For 11 point defects in crystals that contain titanium, the defect formation energy and density of states near the Fermi level were calculated with PBEsol in VASP. The results are given in the following table.

| crystal | crystal structure | defect | defect formation energy (eV) | DOS within 0.4 eV of the Fermi level (states/eV per atom) |
|---|---|---|---|---|
| Ti3CoNi4Si4 | Pm | Ni vacancy (site 3 of 4), cell of 23 atoms | 1.8 | 0.74 |
| TiAl2CoNi2 | Amm2 | Ni vacancy (next to 6 Al, 2 Co, 4 Ni and 2 Ti), cell of 23 atoms | 1.3 | 0.64 |
| TiPtSi2 | Pm | Pt vacancy (next to 2 Pt, 6 Si and 2 Ti), cell of 31 atoms | 3.2 | 0.64 |
| ZrHfTiN3 | Imm2 | Ti-on-Zr antisite, cell of 30 atoms | 0.1 | 0.39 |
| TiNb2MoN4 | P2/m | Mo vacancy, cell of 31 atoms | 2.2 | 0.38 |
| Ti7NbN8 | C2/m | Ti vacancy (site 2 of 4), cell of 31 atoms | 3.7 | 0.38 |
| HfTi5N6 | P2/m | Ti vacancy (site 3 of 3), cell of 23 atoms | 3.6 | 0.35 |
| TiSiGe | Fdd2 | H interstitial, cell of 37 atoms | 0.3 | 0.33 |
| TiNbC2 | P4/mmm | Ti vacancy, cell of 31 atoms | 6.9 | 0.28 |
| TiO | P-62m | O vacancy, cell of 35 atoms | 0.0 | 0.22 |
| TiSiGeC | P3m1 | Ge interstitial, cell of 37 atoms | 1.1 | 0.22 |

The defect formation energy and the density of states near the Fermi level of these crystals do not appear to be related in any clear way. Defect energies are stated for neutral defects, with atoms exchanged with the pure elements.